### Mean nearest-neighbour distance and density of crystals that contain titanium

Listed: 14 crystals that contain titanium, with their mean nearest-neighbour distance and density from rigid-ion Morse calculations in LAMMPS. The mean atomic mass is not a calculated result. It follows from the formula.

| crystal | structure | mean atomic mass (u) | mean nearest-neighbour distance (Å) | density (g/cm³) |
|---|---|---|---|---|
| Ba3ZrTiSnO9 | Amm2 | 54.25 | 2.1909 | 6.50 |
| Ba2ZrTiO6 | Amm2 | 50.97 | 2.1784 | 6.15 |
| Ba4ZrTi3O12 | Im-3m | 48.81 | 2.1607 | 6.10 |
| TiCoNiSnO6 | R3 | 38.02 | 1.9736 | 5.78 |
| ZrTiGe2O8 | Immm | 34.36 | 1.9135 | 5.42 |
| Sr2ZrTiO6 | P4/mmm | 41.03 | 2.1473 | 5.16 |
| Sr3Ti2O7 | I4/mmm | 39.22 | 2.1168 | 4.96 |
| ZrTiO4 | P2_12_12 | 33.85 | 1.9670 | 4.88 |
| BaSc2TiO6 | R32 | 37.11 | 1.9985 | 4.66 |
| SrCaTi2O6 | Imm2 | 31.94 | 2.0676 | 4.53 |
| Sc4ZrTi2O12 | R-3 | 29.41 | 2.0009 | 4.28 |
| MgTiAl2O6 | P4/mmm | 22.21 | 1.9666 | 3.76 |
| Zr2TiO6 | C222 | 36.26 | 1.8811 | 2.44 |
| TiSi3O8 | P3 | 21.68 | 1.6208 | 2.01 |

The mean nearest-neighbour distance tends to be larger where the mean atomic mass is higher. An exception: the mean atomic mass of Zr2TiO6 is higher than that of Sc4ZrTi2O12 (36.26 u against 29.41 u), but its mean nearest-neighbour distance is smaller (1.8811 Å against 2.0009 Å). Range of the mean nearest-neighbour distance: from 1.6208 Å for TiSi3O8 to 2.1909 Å for Ba3ZrTiSnO9.